Calculated values (PBEsol, Quantum ESPRESSO) of the electronic permittivity and shear modulus are tabulated for 16 crystals of space group P-3m1.

\begin{tabular}{lrr}
\hline
crystal & electronic relative permittivity & shear modulus (GPa) \\
\hline
KTlBr2 & 3.623 & 7.02 \\
Cs3BrCl2 & 2.555 & 9.86 \\
Cs2PdC2 & 5.392 & 13.17 \\
Li6I3N & 4.750 & 17.75 \\
SrCa2As2 & 7.498 & 21.70 \\
SrCa2Te3 & 6.725 & 24.15 \\
Li6NCl3 & 3.562 & 27.61 \\
Sr2CaSe3 & 5.564 & 30.81 \\
Zr2CN4 & 7.053 & 33.37 \\
SrCa2S3 & 5.100 & 38.93 \\
La2O3 & 4.859 & 43.85 \\
Y2InN3 & 9.130 & 95.13 \\
Sc2GaN3 & 9.710 & 118.17 \\
Sc2InN3 & 9.510 & 124.83 \\
Sc2Al3InN6 & 7.765 & 151.99 \\
Sc2AlN3 & 9.428 & 160.33 \\
\hline
\end{tabular}

A higher electronic permittivity tends to go with a higher shear modulus, though not in every case. SrCa2As2 and La2O3 run against this. SrCa2As2 has the higher electronic permittivity (7.498 against 4.859), but its shear modulus, 21.70 GPa, is lower than the 43.85 GPa of La2O3.

Of all entries, the shear modulus is highest for Sc2AlN3, at 160.33 GPa, and lowest for KTlBr2, at 7.02 GPa. Averaged over the 4 crystals that contain scandium, the shear modulus is 138.83 GPa. Over the remaining crystals it is 30.28 GPa. Sc2AlN3 160.33 GPa, Sc2GaN3 118.17 GPa, Sc2InN3 124.83 GPa: one element moves down its group, and the shear modulus goes up at some steps and down at others.